**Mean nearest-neighbour distance, density of states near the Fermi level and density of states at the Fermi level for a set of crystals of space group C2/m**

Listed here are 6 crystals of space group C2/m together with their mean nearest-neighbour distance, density of states near the Fermi level and density of states at the Fermi level, each obtained from a PBEsol calculation in VASP.

```json
[
  {"crystal": "Ni2AsP", "mean nearest-neighbour distance (Å)": 2.29, "DOS within 0.2 eV of the Fermi level (states/eV per atom)": 0.4, "DOS at the Fermi level (states/eV per atom)": 0.4},
  {"crystal": "GeSn", "mean nearest-neighbour distance (Å)": 2.73, "DOS within 0.2 eV of the Fermi level (states/eV per atom)": 0.4, "DOS at the Fermi level (states/eV per atom)": 0.5},
  {"crystal": "Ti2FeSe2S2", "mean nearest-neighbour distance (Å)": 2.35, "DOS within 0.2 eV of the Fermi level (states/eV per atom)": 0.6, "DOS at the Fermi level (states/eV per atom)": 0.5},
  {"crystal": "Co3Se4", "mean nearest-neighbour distance (Å)": 2.34, "DOS within 0.2 eV of the Fermi level (states/eV per atom)": 0.8, "DOS at the Fermi level (states/eV per atom)": 0.8},
  {"crystal": "Fe3Se4", "mean nearest-neighbour distance (Å)": 2.35, "DOS within 0.2 eV of the Fermi level (states/eV per atom)": 0.9, "DOS at the Fermi level (states/eV per atom)": 0.9},
  {"crystal": "FeCo2Ni3", "mean nearest-neighbour distance (Å)": 2.44, "DOS within 0.2 eV of the Fermi level (states/eV per atom)": 1.1, "DOS at the Fermi level (states/eV per atom)": 1.1}
]
```

Of all entries, Ni2AsP has the lowest density of states at the Fermi level at 0.4 states/eV per atom, and FeCo2Ni3 the highest at 1.1 states/eV per atom. Taken as a whole, the table shows a tendency for the density of states at the Fermi level to be higher in crystals whose density of states near the Fermi level is higher.